### Mean nearest-neighbour distance and density of crystals that contain titanium

In this example we look at 8 crystals that contain titanium. For each of them the table gives the mean nearest-neighbour distance and density, all calculated with PBEsol using GPAW 26.7.0.

| crystal | structure | mean nearest-neighbour distance (Å) | density (g/cm³) |
|---|---|---|---|
| Sr2ZrTiO6 | P4/mbm | 2.11 | 5.362 |
| ZrHfTi2Si4 | Pm | 2.52 | 6.240 |
| HfTi2NbSi4 | Pmmm | 2.61 | 6.522 |
| TiSn3O8 | Pmmm | 2.14 | 7.041 |
| TiPdGe | half-Heusler | 2.55 | 7.392 |
| TiNiSn | half-Heusler | 2.54 | 7.415 |
| HfTiSi2Ge2 | F222 | 2.63 | 7.555 |
| TiV3Mo8 | P-4m2 | 2.70 | 8.430 |

Reading down the column, we find that the mean nearest-neighbour distance is largest for TiV3Mo8, at 2.70 Å, and smallest for Sr2ZrTiO6, at 2.11 Å. There is a clear trend between the mean nearest-neighbour distance and the density. On the whole, the crystals with a larger mean nearest-neighbour distance also show a higher density. An exception can be found in HfTi2NbSi4 and TiNiSn. With 2.61 Å, HfTi2NbSi4 has a larger mean nearest-neighbour distance than TiNiSn with 2.54 Å, yet its density (6.522 g/cm³) is lower than the density of TiNiSn (7.415 g/cm³).